**Densities of states near the Fermi level of crystals of space group P3m1 that contain carbon from calculation**

Calculations with rSCAN in VASP supply the densities of states near the Fermi level of 14 crystals of space group P3m1 that contain carbon, and the table collects the results. It should be kept in mind that the geometries come from a prior relaxation with PBEsol. The mean atomic mass given in the table is not a result of the calculations but follows directly from the chemical formula.

| crystal | mean atomic mass (u) | DOS within 0.2 eV of the Fermi level (states/eV per atom) |
|---|---|---|
| HfCrCN | 64.13 | 0.39 |
| TaNbC | 95.29 | 0.24 |
| Si2SnPbC2 | 67.68 | 0.29 |
| Si3Ge2SnC2 | 46.53 | 0.09 |
| Si2GeSnC2 | 45.26 | 0.11 |
| VW2CN2 | 76.44 | 0.33 |
| NbW2CN2 | 83.44 | 0.31 |
| SiC | 20.05 | 0.30 |
| TaNbCN | 74.97 | 0.39 |
| Zr2HfCN2 | 66.83 | 0.27 |
| Si3Ge2PbC2 | 57.59 | 0.11 |
| VSiC2 | 25.76 | 0.37 |
| VSiSnC | 52.44 | 0.34 |
| TaW2CN2 | 98.11 | 0.31 |

Grouping the table in two, the 3 crystals that contain germanium reach a mean density of states near the Fermi level of 0.10 states/eV per atom, and the other crystals one of 0.32 states/eV per atom. The mean atomic mass does not appear to follow the density of states near the Fermi level in any clear way for these crystals.